## Calculated band gaps of crystals of space group C2/m

For this numerical experiment the band gaps of 8 crystals of space group C2/m were calculated with LDA, using CP2K, and the results are collected in the following table. Before these calculations, the crystal structures had been relaxed with r2SCAN. The mean atomic mass in the table is not a result of the calculations but follows directly from the chemical formula.

```
crystal     mean atomic mass (u)  band gap (eV)
GeBiSbTe4                 130.54          0.000
Ge4Sn                      81.85          0.000
Mg2Bi2O7                   52.60          0.508
AlGa2Ag3O6                 48.84          0.897
Mg2Sb2O7                   36.74          2.137
Ti2VCrC4                   30.84          0.000
Mg2As2O7                   28.22          3.278
Mg2P2O7                    20.23          5.375
```

When one element is exchanged for the next one down its group, as in Mg2P2O7 5.375 eV, Mg2As2O7 3.278 eV, Mg2Sb2O7 2.137 eV, Mg2Bi2O7 0.508 eV, the band gap decreases at each step. A general tendency emerges from the data, in that a smaller band gap is usually found in crystals with a higher mean atomic mass. Not all crystals follow the trend, as Mg2Bi2O7 and Ti2VCrC4 show. The mean atomic mass is higher for Mg2Bi2O7 (52.60 u versus 30.84 u), but the band gap of Mg2Bi2O7, 0.508 eV, is larger than that of Ti2VCrC4, 0.000 eV. Band gaps calculated with LDA are usually smaller than measured ones.